**Band gaps calculated for crystals of space group C2/m**

The table lists the band gaps of 6 crystals of space group C2/m, as calculated with r2SCAN+D3(BJ) in the unnamed code. Structural relaxation was carried out in advance with PBEsol. Mean atomic masses are obtained from the formulas alone and were not calculated.

| crystal | mean atomic mass (u) | band gap (eV) |
|---|---|---|
| ZrTi3N4 | 36.4 | 0.0 |
| Sc3AlN4 | 27.2 | 0.7 |
| ScInCu2O4 | 43.9 | 1.5 |
| Sr4RhSbO8 | 50.2 | 0.3 |
| CdSbS2Br | 75.6 | 2.0 |
| Na3Li3CdBr8 | 56.1 | 4.0 |

The band gap ranges from 0.0 eV for ZrTi3N4 to 4.0 eV for Na3Li3CdBr8. The mean atomic mass is mostly higher where the band gap is larger. This tendency is not followed by Sc3AlN4 and ZrTi3N4. Although Sc3AlN4 has the larger band gap (0.7 eV against 0.0 eV), its mean atomic mass is lower (27.2 u against 36.4 u).